## Computed density of states near the Fermi level and density across crystals that contain nickel

Calculations with SG4 in VASP gave the density of states near the Fermi level and density of 7 crystals that contain nickel, which are listed here.

| crystal | structure | DOS within 0.2 eV of the Fermi level (states/eV per atom) | density (g/cm³) |
|---|---|---|---|
| In2Ni2Au | P3m1 | 0.5 | 10.9 |
| In2Ni3Au | P6/mmm | 0.8 | 10.2 |
| Al3NiCuPt | Amm2 | 0.3 | 8.3 |
| Ti3Ni2Mo | P4/mmm | 1.2 | 7.1 |
| Al3CoNiCu | Amm2 | 0.5 | 5.9 |
| Ca2Ni2O5 | P4/mmm | 0.7 | 4.6 |
| Al2Ni | I4_1/amd | 0.4 | 4.5 |

The density of states near the Fermi level and the density show no clear relation in this table.